## Mean nearest-neighbour distance and surface energy for a set of films with (001) faces

For 11 films with (001) faces, mean nearest-neighbour distance and surface energy were calculated with SevenNet-0 using SevenNet 0.13.0. The results are given below.

```json
[
  {"crystal": "BaSe(001)", "crystal structure": "rock salt", "film": "13.3 Å", "mean nearest-neighbour distance (Å)": 3.286, "surface energy (J/m²)": 0.2},
  {"crystal": "ZnF2(001)", "crystal structure": "rutile", "film": "4.8 Å", "mean nearest-neighbour distance (Å)": 1.905, "surface energy (J/m²)": 0.7},
  {"crystal": "TiO2(001)", "crystal structure": "I4_1/amd", "film": "21.5 Å", "mean nearest-neighbour distance (Å)": 1.951, "surface energy (J/m²)": 1.0},
  {"crystal": "Cu(001)", "crystal structure": "fcc", "film": "9.1 Å", "mean nearest-neighbour distance (Å)": 2.534, "surface energy (J/m²)": 1.5},
  {"crystal": "HfO2(001)", "crystal structure": "rutile", "film": "6.4 Å", "mean nearest-neighbour distance (Å)": 1.951, "surface energy (J/m²)": 1.5},
  {"crystal": "Pd(001)", "crystal structure": "Fd-3m", "film": "4.8 Å", "mean nearest-neighbour distance (Å)": 2.583, "surface energy (J/m²)": 1.6},
  {"crystal": "Ta2NbC3(001)", "crystal structure": "I4/mmm", "film": "13.3 Å", "mean nearest-neighbour distance (Å)": 2.196, "surface energy (J/m²)": 1.7},
  {"crystal": "Hf3SnO8(001)", "crystal structure": "Immm", "film": "3.4 Å", "mean nearest-neighbour distance (Å)": 2.051, "surface energy (J/m²)": 1.8},
  {"crystal": "HfTiO4(001)", "crystal structure": "P2_1", "film": "5.0 Å", "mean nearest-neighbour distance (Å)": 1.939, "surface energy (J/m²)": 2.2},
  {"crystal": "Ta(001)", "crystal structure": "bcc", "film": "10.0 Å", "mean nearest-neighbour distance (Å)": 2.826, "surface energy (J/m²)": 2.7},
  {"crystal": "Hf2TiC3(001)", "crystal structure": "Immm", "film": "19.1 Å", "mean nearest-neighbour distance (Å)": 2.231, "surface energy (J/m²)": 3.2}
]
```

BaSe(001) has the largest mean nearest-neighbour distance, at 3.286 Å. ZnF2(001) has the smallest, at 1.905 Å. Within this set, surface energy does not follow mean nearest-neighbour distance in any clear way. Similar mean nearest-neighbour distance does not imply similar surface energy: Ta2NbC3(001) (2.196 Å, 1.7 J/m²) and Hf2TiC3(001) (2.231 Å, 3.2 J/m²) are an example.